The table below gives the density of states near the Fermi level, maximum zone-centre phonon frequency without LO shift and minimum optical phonon frequency of 7 crystals of space group P4/mmm that contain zinc, all calculated with LDA in SIESTA 5.4.2.

```
crystal     DOS within 0.2 eV of the Fermi level (states/eV per atom)  max. phonon at Γ, no LO shift (cm⁻¹)  min. optical phonon at Γ (cm⁻¹)
ZnCdO2                                                           0.11                                512.88                           -45.47
LiZn                                                             0.28                                424.31                           415.42
ZnCdSn2O4                                                        0.16                                289.84                          -258.80
ZnAl                                                             0.37                                236.06                           186.75
ZnAg                                                             0.23                                189.70                           182.32
CsZn4Bi2As                                                       0.23                                176.80                           -55.45
ZnGa                                                             0.36                                159.96                            97.83
```

Of all the crystals here, ZnAl has the highest density of states near the Fermi level (0.37 states/eV per atom) and ZnCdO2 the lowest (0.11 states/eV per atom). In most cases a higher minimum optical phonon frequency goes with a higher density of states near the Fermi level, although there are exceptions. The trend breaks down for ZnCdO2 and ZnCdSn2O4. Although ZnCdO2 has the higher minimum optical phonon frequency of the two (-45.47 cm⁻¹ and -258.80 cm⁻¹), its density of states near the Fermi level is lower than that of ZnCdSn2O4 (0.11 states/eV per atom and 0.16 states/eV per atom). Where the table lists a phonon frequency below zero, the mode is in fact imaginary, so the structure would not be stable in this form.